# The density and volume per atom of crystals of three elements from calculation

Calculations with VASP 6.6.1 at the PBE level supply the density and volume per atom of the 10 crystals of three elements assembled in the table. The mean atomic mass requires no calculation, since it is fixed by the formula of each crystal.

| crystal | density (g/cm³) | volume per atom (Å³) | mean atomic mass (u) |
|---|---|---|---|
| BiSb4O (F-43m) | 7.17 | 27.48 | 118.7 |
| GaSn4S3 (P4/nmm) | 5.12 | 25.97 | 80.1 |
| Hf2NbI (P4/mmm) | 10.08 | 23.76 | 144.2 |
| MgVS3 (cubic perovskite) | 2.93 | 19.42 | 34.3 |
| Ga2InN3 (R-3m) | 6.04 | 13.58 | 49.4 |
| Mg3Zn2O5 (P1) | 4.79 | 9.83 | 28.4 |
| LuTi3F (Pm-3m) | 6.56 | 17.08 | 67.5 |
| W3MoB (Pm-3m) | 14.73 | 14.84 | 131.7 |
| Sc3SiF (P6_3/mmc) | 3.63 | 16.63 | 36.4 |
| Zr2Ta3O2 (P6/mmm) | 9.81 | 18.31 | 108.2 |

The data suggest that the mean atomic mass is generally higher in crystals whose density is higher. One departure from the trend concerns Ga2InN3 and GaSn4S3. Although the density of Ga2InN3 is higher, at 6.04 g/cm³ compared with 5.12 g/cm³, its mean atomic mass is lower, 49.4 u against 80.1 u. Since density is the mean atomic mass divided by the volume per atom, the lower density of GaSn4S3 relative to Ga2InN3 despite its heavier atoms is accounted for by their larger volume per atom, 25.97 Å³ against 13.58 Å³. Of the crystals in the table, W3MoB has the highest density, at 14.73 g/cm³, while MgVS3 has the lowest, at 2.93 g/cm³.